Calculated volume per atom and density for 10 crystals of space group Pm (MACE-MPA-0, MACE 0.3.16). Mean atomic mass comes straight from the formula, not from the calculations.

<table>
<tr><th>crystal</th><th>volume per atom (Å³)</th><th>density (g/cm³)</th><th>mean atomic mass (u)</th></tr>
<tr><td>GaAl3N4</td><td>10.94</td><td>3.9</td><td>25.84</td></tr>
<tr><td>MgSc2Ga2CdO8</td><td>12.18</td><td>4.8</td><td>35.29</td></tr>
<tr><td>ScNi6Te2C2</td><td>14.56</td><td>7.0</td><td>61.49</td></tr>
<tr><td>AlGa2InSb4</td><td>31.28</td><td>5.1</td><td>96.04</td></tr>
<tr><td>Mg3Zn5Se4S4</td><td>23.16</td><td>3.8</td><td>52.75</td></tr>
<tr><td>Mg2Zn2Te3Se</td><td>30.59</td><td>4.4</td><td>80.14</td></tr>
<tr><td>YScAlInN4</td><td>12.52</td><td>5.5</td><td>41.46</td></tr>
<tr><td>Ti2Nb2CN</td><td>13.26</td><td>6.4</td><td>51.26</td></tr>
<tr><td>Si3Ge2SnN8</td><td>12.16</td><td>4.5</td><td>32.88</td></tr>
<tr><td>Zr2NbCN2</td><td>12.87</td><td>6.8</td><td>52.56</td></tr>
</table>

- Range of volume per atom: from 10.94 Å³ for GaAl3N4 up to 31.28 Å³ for AlGa2InSb4.
- There is a general tendency here for a larger volume per atom to go with a higher mean atomic mass.
- Compare Mg3Zn5Se4S4 with ScNi6Te2C2: Mg3Zn5Se4S4 has the larger volume per atom (23.16 Å³ against 14.56 Å³) but the lower mean atomic mass (52.75 u against 61.49 u).
- Mean volume per atom: 12.35 Å³ for the 5 crystals that contain nitrogen, 22.35 Å³ for the rest.